Calculations with VASP at the PBEsol level furnish the formation energy, volume per atom and density of the 13 crystals of space group Imm2 collected in the following table. The mean atomic mass is not a result of the calculations but follows directly from the chemical formula.

```
crystal     formation energy (eV/atom)  volume per atom (Å³)  mean atomic mass (u)  density (g/cm³)
TaCu3As2I2                        0.10                 24.13                 96.90            6.669
Al3In2Sb5                        -0.09                 31.32                 91.94            4.875
Cd2ReC2                           1.10                 18.45                 87.01            7.833
In3SbN2                           0.14                 20.18                 82.37            6.779
GaIn4As3P2                       -0.22                 25.86                 81.57            5.237
Si2GeSnSe8                       -0.06                 23.23                 73.27            5.237
LuYIn2O6                         -2.53                 13.19                 58.95            7.420
Sr2RuS2O2                        -1.61                 17.76                 53.20            4.975
MgZn2S3                          -1.00                 20.32                 41.87            3.423
CaGe6N8                          -0.31                 13.59                 39.19            4.789
ScAlGaN3                         -1.15                  9.72                 30.61            5.230
YScAl2O6                         -3.38                  9.79                 28.38            4.816
CrAl2B2                           0.08                 11.39                 25.52            3.721
```

On the whole, crystals with a higher density also have a higher mean atomic mass, though the tendency is not without exceptions. Compare LuYIn2O6 with Al3In2Sb5: the density is higher for LuYIn2O6 (7.420 g/cm³, against 4.875 g/cm³), whereas the mean atomic mass is lower (58.95 u, against 91.94 u). Although its atoms are heavier, Al3In2Sb5 is less dense than LuYIn2O6. This follows entirely from the volume per atom, which is 31.32 Å³ for Al3In2Sb5 but only 13.19 Å³ for LuYIn2O6. GaIn4As3P2 and ScAlGaN3 have almost the same density (5.237 g/cm³ and 5.230 g/cm³), but clearly different mean atomic masses: 81.57 u and 30.61 u. The density ranges from 3.423 g/cm³ for MgZn2S3 to 7.833 g/cm³ for Cd2ReC2.